This table covers 9 cobalt vacancies. For each it gives maximum atomic spin moment and density of states near the Fermi level, as calculated with r2SCAN using the unnamed code.

| crystal | crystal structure | defect | max. spin moment of an atom (μB) | DOS within 0.4 eV of the Fermi level (states/eV per atom) |
|---|---|---|---|---|
| Th2Co17 | R-3m | Co vacancy (site 3 of 4), cell of 37 atoms | 1.945 | 1.0 |
| CoPdO2 | R-3m | Co vacancy, cell of 27 atoms | 0.178 | 0.4 |
| VAlCo2 | Heusler | Co vacancy, cell of 31 atoms | 1.220 | 0.4 |
| FeCo2Ni | P3m1 | Co vacancy (next to 9 Co and 3 Fe), cell of 35 atoms | 2.840 | 0.8 |
| Co5Ni4 | I4/mmm | Co vacancy (next to 8 Co and 4 Ni), cell of 26 atoms | 2.016 | 1.0 |
| TiCoF6 | Fm-3m | Co vacancy, cell of 31 atoms | 2.976 | 0.3 |
| Al3FeCo4 | Im-3m | Co vacancy, cell of 31 atoms | 2.885 | 0.5 |
| TaCo2 | R-3m | Co vacancy (site 2 of 2), +1% biaxial strain in the (111) plane, cell of 23 atoms | 1.587 | 1.1 |
| TaCo4Ir | F-43m | Co vacancy, cell of 23 atoms | 1.885 | 0.9 |

In this table, the maximum atomic spin moment does not clearly track the density of states near the Fermi level. The density of states near the Fermi level is highest for the Co vacancy in TaCo2 (1.1 states/eV per atom) and lowest for the Co vacancy in TiCoF6 (0.3 states/eV per atom).